### Results for crystals that contain tungsten: minimum optical phonon frequency and density

The following table gives the minimum optical phonon frequency and density of 17 crystals that contain tungsten, as calculated in UPET with PET-MAD-S 1.6. No calculation was needed for the mean atomic mass, since it follows from the formula.

| crystal | structure | mean atomic mass (u) | min. optical phonon at Γ (cm⁻¹) | density (g/cm³) |
|---|---|---|---|---|
| PtRu2W | Amm2 | 145 | 101 | 16.7 |
| IrWGe2 | Heusler | 130 | 122 | 14.9 |
| ZrHfW2N4 | I-4m2 | 87 | -261 | 13.2 |
| Ta3WMo4N4 | P4mm | 97 | 58 | 13.2 |
| W3Mo3B2P2 | Amm2 | 92 | 96 | 12.0 |
| VWC | I-4m2 | 82 | 123 | 11.7 |
| HfTaW2Si4 | Pmmm | 105 | -128 | 11.2 |
| NbW2Ge6 | C222 | 100 | 111 | 10.8 |
| TiWCN | Cm | 64 | 83 | 10.6 |
| VWC2 | P-6m2 | 65 | 221 | 9.4 |
| TaAl2WN4 | P3m1 | 59 | 46 | 8.6 |
| NbAl6W2 | C222 | 69 | -98 | 7.4 |
| TiWO4 | Pmma | 49 | -56 | 7.3 |
| WO3 | ReO3 type | 58 | -253 | 7.0 |
| Li2WPbO6 | P4/m | 50 | -285 | 6.9 |
| W2MoO9 | Cmmm | 51 | -353 | 5.6 |
| W2MoS9 | P-3m1 | 63 | -45 | 4.1 |

In most cases, a higher mean atomic mass goes together with a higher density. Comparing W2MoS9 with TiWO4 shows an exception. The mean atomic mass of W2MoS9 is higher (63 u against 49 u), while its density is lower (4.1 g/cm³ against 7.3 g/cm³). W2MoS9 has heavier atoms than TiWO4, which on its own would raise its density. Its atoms, however, take up more room: 25.33 Å³ per atom for W2MoS9 against 11.28 Å³ for TiWO4. Because density is the ratio of mass to volume per atom, the volume difference decides the comparison. Splitting the table by whether the crystals contain oxygen gives 4 crystals with a mean density of 6.7 g/cm³, and a mean of 11.1 g/cm³ for the rest. In the phonon table, a negative frequency stands for an imaginary frequency. Where one appears, the structure is not stable in this form. Not all of these crystals are known to be makeable. Some exist only on paper, and calculations of this kind do not settle the question.